### A table of crystals that contain indium with their formation energy, minimum optical phonon frequency and maximum zone-centre phonon frequency without LO shift

For this exercise, the formation energy, minimum optical phonon frequency and maximum zone-centre phonon frequency without LO shift of 18 crystals that contain indium were calculated with PET-OMat-S, using UPET, and collected in the table below. We obtained the mean atomic mass from the formula of each crystal, not from the calculations.

| crystal | structure | formation energy (eV/atom) | min. optical phonon at Γ (cm⁻¹) | max. phonon at Γ, no LO shift (cm⁻¹) | mean atomic mass (u) |
|---|---|---|---|---|---|
| AlIn2B3N6 | P31m | -0.2205 | -150.33 | 1087 | 31.1 |
| Al2InB5N8 | I-4m2 | -0.6307 | 102.29 | 1011 | 20.9 |
| InB3N4 | P-43m | -0.2183 | 245.65 | 952 | 25.4 |
| YAlInN3 | P4mm | -0.7058 | -306.26 | 767 | 45.5 |
| Sc2Al3InN6 | Cm | -1.1208 | 100.92 | 719 | 30.8 |
| TiIn3C3 | P6_3/mmc | 0.7489 | -296.12 | 683 | 61.2 |
| AlGa2In2N5 | I-4m2 | -0.4317 | 89.79 | 678 | 46.6 |
| Y2In3BP6 | Cm | -0.3898 | -193.98 | 660 | 59.9 |
| GaIn3P4 | R3m | -0.2546 | 45.33 | 345 | 67.3 |
| Li2GdIn | Heusler | -0.3172 | 99.94 | 335 | 71.5 |
| AlIn2As3 | I-4m2 | -0.3012 | 52.88 | 332 | 80.2 |
| AlIn3As4 | Cm | -0.2878 | 42.92 | 317 | 83.9 |
| Ga8In2Sb5As5 | Cm | -0.1998 | 30.06 | 240 | 88.5 |
| TaInCoRu | P4mm | -0.2111 | 104.78 | 223 | 113.9 |
| InCuAg2 | I4/mmm | 0.0187 | 67.41 | 150 | 98.5 |
| InNi2Sb | Immm | 0.0520 | 49.72 | 144 | 88.5 |
| In2AuSn2 | C2/c | -0.1191 | 30.16 | 131 | 132.8 |
| In2Bi | antifluorite | 0.0526 | 81.50 | 93 | 146.2 |

Of all entries, AlIn2B3N6 had the highest maximum zone-centre phonon frequency without LO shift (1087 cm⁻¹) and In2Bi the lowest maximum zone-centre phonon frequency without LO shift (93 cm⁻¹). On the whole, the maximum zone-centre phonon frequency without LO shift was lower where the mean atomic mass was higher. Comparing AlIn2B3N6 with InB3N4 gave a counterexample. The mean atomic mass of AlIn2B3N6, 31.1 u, was higher than that of InB3N4, 25.4 u, whereas its maximum zone-centre phonon frequency without LO shift, 1087 cm⁻¹, was higher than the 952 cm⁻¹ found for InB3N4. Likewise, TaInCoRu did not follow the pattern. Its mean atomic mass was 113.9 u, higher than the 88.5 u of InNi2Sb, while its maximum zone-centre phonon frequency without LO shift was 223 cm⁻¹ and thus higher than the 144 cm⁻¹ found for InNi2Sb. A negative number in the phonon table did not mean a frequency below zero. It stood for an imaginary frequency, which told us that this form of the structure was not stable.